# Sheets that contain indium: minimum direct gap and mean nearest-neighbour distance

For 7 sheets that contain indium, we calculated minimum direct gap and mean nearest-neighbour distance with PW91, using VASP 6.6.1. The results are given in the following table.

```
crystal         minimum direct gap (eV)  mean nearest-neighbour distance (Å)
GaIn2Bi3S9                         1.50                                2.593
GaInTe2                            1.40                                2.678
GaIn2Sb3Te3Se6                     0.70                                2.781
GaIn2Sb3S9                         1.19                                2.570
Al3GaIn2S9                         1.85                                2.366
GaInS2                             1.98                                2.395
GaInSe2                            1.59                                2.530
```

The minimum direct gap and the mean nearest-neighbour distance tend to move in opposite directions: a larger minimum direct gap usually comes with a smaller mean nearest-neighbour distance. Against this trend, GaIn2Bi3S9 has a larger minimum direct gap than GaIn2Sb3S9 (1.50 eV versus 1.19 eV), and still the mean nearest-neighbour distance of GaIn2Bi3S9 is larger: 2.593 Å against 2.570 Å.